The table summarizes AM05 results from VASP 6.6.1 for the Fermi velocity, elastic constant C12 and Poisson's ratio of 6 crystals of three elements. Unlike the other columns, the mean atomic mass comes from the formula alone rather than from the calculations.

| crystal | structure | mean Fermi velocity (×10⁵ m/s) | C12 (GPa) | mean atomic mass (u) | Poisson's ratio |
|---|---|---|---|---|---|
| KAg2Sb | Heusler | 6.8 | 39 | 94 | 0.3994 |
| LiPd2Ge | Heusler | 7.2 | 137 | 73 | 0.3942 |
| LiPd2Si | Heusler | 7.7 | 145 | 62 | 0.3613 |
| FeRu2Pb | Heusler | 3.6 | 168 | 116 | 0.3333 |
| FeRu2Sn | Heusler | 3.5 | 177 | 94 | 0.3109 |
| HfNbC2 | P4/mmm | 7.1 | 194 | 74 | 0.2017 |

The highest elastic constant C12 in the table belongs to HfNbC2 (194 GPa), and the lowest to KAg2Sb (39 GPa). The ranking by Poisson's ratio is the exact reverse of the ranking by elastic constant C12. The Poisson's ratio of KAg2Sb, 0.3994, is close to that of LiPd2Ge, 0.3942. Their elastic constant C12 values, however, are clearly apart (39 GPa for KAg2Sb and 137 GPa for LiPd2Ge).